## Computed formation energy, volume per atom, c-axis Drude plasma energy and density of states near the Fermi level of selected crystals that contain phosphorus

This table holds calculated formation energy, volume per atom, c-axis Drude plasma energy and density of states near the Fermi level for 7 crystals that contain phosphorus. The calculations used PBEsol as implemented in GPAW.

\begin{tabular}{lrrrr}
\hline
crystal & formation energy (eV/atom) & volume per atom (Å³) & c-axis Drude plasma energy (eV) & DOS within 0.2 eV of the Fermi level (states/eV per atom) \\
\hline
TaVMoP3 (P-6) & -0.888 & 14.2 & 3.732 & 0.479 \\
Mo2AsP (P-6m2) & -0.527 & 15.0 & 5.934 & 0.433 \\
TaNbMoP3 (P-6) & -0.955 & 15.1 & 4.119 & 0.423 \\
TaReMoP3 (P-6) & -0.689 & 14.5 & 3.610 & 0.356 \\
BaRu2P2 (I4/mmm) & -0.963 & 19.4 & 2.838 & 0.327 \\
Hf2PC (R-3m) & -1.133 & 14.8 & 3.527 & 0.299 \\
Ta2AsP (P-6m2) & -0.815 & 16.3 & 2.433 & 0.149 \\
\hline
\end{tabular}

Where the density of states near the Fermi level is higher, the c-axis Drude plasma energy is usually higher too. Compare TaVMoP3 and Mo2AsP: density of states near the Fermi level 0.479 states/eV per atom against 0.433 states/eV per atom, c-axis Drude plasma energy 3.732 eV against 5.934 eV. Despite the higher density of states near the Fermi level, TaVMoP3 has the lower c-axis Drude plasma energy. For Mo2AsP the c-axis Drude plasma energy is 5.934 eV, the highest c-axis Drude plasma energy listed. For Ta2AsP it is 2.433 eV, the lowest c-axis Drude plasma energy listed.